We calculated maximum gap near the Fermi level and maximum atomic spin moment for 13 point defects in crystals that contain nitrogen. All values come from PBE calculations carried out in GPAW 26.7.0. Before these calculations, all structures were relaxed with PBEsol.

| crystal | crystal structure | defect | max. gap near the Fermi level (eV) | max. spin moment of an atom (μB) |
|---|---|---|---|---|
| GaAlN2 | P3m1 | Ga-on-N antisite (next to 3 Al and 1 Ga), cell of 36 atoms | 1.313 | 0.417 |
| YAl2N3 | Cmc2_1 | 25% Zn | 2.076 | 0.094 |
| YAl5N6 | P3m1 | Pb-doped, cell of 36 atoms | 0.844 | 0.096 |
| Si2N2O | Cmc2_1 | Si vacancy, cell of 29 atoms | 4.294 | 0.353 |
| YAl3N4 | Cm | 6.25% C | 1.610 | 0.207 |
| Al3GaB2N6 | Cm | B vacancy (site 2 of 2), cell of 35 atoms | 3.510 | 0.169 |
| Si3Ge3N8 | R3 | Bi-doped, cell of 28 atoms | 1.070 | 0.114 |
| Si5GeN8 | I-4 | Si vacancy (site 2 of 2), cell of 27 atoms | 2.561 | 0.228 |
| Ga3InN4 | P3m1 | Fe-doped, cell of 32 atoms | 0.325 | 3.658 |
| BN | – | Se-doped, sheet, cell of 32 atoms | 2.764 | 0.050 |
| Si2CN4 | Aea2 | N-on-C antisite, cell of 28 atoms | 1.210 | 0.155 |
| Si3N4 | I-43d | N interstitial, cell of 29 atoms | 2.110 | 0.182 |
| Ge2SiN4 | Cc | Si vacancy, cell of 27 atoms | 1.782 | 0.257 |

No clear connection between maximum gap near the Fermi level and maximum atomic spin moment can be seen among these crystals. Among these crystals, the Si vacancy in Si2N2O has the largest maximum gap near the Fermi level, 4.294 eV, and Fe-doped Ga3InN4 has the smallest, 0.325 eV.